The table lists minimum direct gap, effective electron mass and effective hole mass for 8 crystals of space group R3m. All values were calculated at the PBEsol level with Quantum ESPRESSO. The crystal structures were relaxed beforehand with PBE.

\begin{tabular}{lrrr}
\hline
crystal & minimum direct gap (eV) & electron mass (mₑ) & hole mass (mₑ) \\
\hline
Al4AsP3 & 2.150 & 0.3 & 0.3 \\
BaPbSeS & 1.611 & 0.2 & 0.4 \\
KBrO3 & 3.838 & 0.8 & 1.9 \\
KIO3 & 2.511 & 0.5 & 0.7 \\
KClO3 & 5.160 & 1.4 & 3.3 \\
Si9Ge5 & 0.751 & 0.3 & 0.1 \\
GaInP2 & 0.455 & 0.1 & 0.1 \\
Zn4HgS5 & 0.708 & 0.1 & 0.4 \\
\hline
\end{tabular}

The minimum direct gap ranges from 0.455 eV for GaInP2 to 5.160 eV for KClO3. On the whole, the effective electron mass is larger in crystals whose minimum direct gap is larger. BaPbSeS and Si9Ge5 go against this tendency. BaPbSeS has the larger minimum direct gap (1.611 eV against 0.751 eV), but its effective electron mass is smaller (0.2 mₑ against 0.3 mₑ). Along KClO3 5.160 eV, KBrO3 3.838 eV, KIO3 2.511 eV, every step down the group gives a lower value of minimum direct gap. The 3 crystals that contain potassium have a mean minimum direct gap of 3.836 eV. The others average 1.135 eV.